Listed here are 7 crystals with the rock-salt structure that contain hydrogen with their elastic constant C11 and mean nearest-neighbour distance, all calculated at the PBEsol level using Quantum ESPRESSO 7.5.

```json
[
  {"crystal": "CsH", "C11 (GPa)": 26.28, "mean nearest-neighbour distance (Å)": 3.117},
  {"crystal": "RbH", "C11 (GPa)": 28.13, "mean nearest-neighbour distance (Å)": 2.963},
  {"crystal": "KH", "C11 (GPa)": 33.87, "mean nearest-neighbour distance (Å)": 2.788},
  {"crystal": "NaH", "C11 (GPa)": 48.14, "mean nearest-neighbour distance (Å)": 2.396},
  {"crystal": "LiH", "C11 (GPa)": 90.28, "mean nearest-neighbour distance (Å)": 1.990},
  {"crystal": "NiH", "C11 (GPa)": 318.29, "mean nearest-neighbour distance (Å)": 1.834},
  {"crystal": "CoH", "C11 (GPa)": 407.54, "mean nearest-neighbour distance (Å)": 1.824}
]
```

There is no exception here: the ranking by elastic constant C11 is the ranking by mean nearest-neighbour distance turned round. The largest mean nearest-neighbour distance belongs to CsH (3.117 Å), the smallest mean nearest-neighbour distance to CoH (1.824 Å). The mean nearest-neighbour distance increases step by step along LiH 1.990 Å, NaH 2.396 Å, KH 2.788 Å, RbH 2.963 Å, CsH 3.117 Å, in which only one element changes down its group.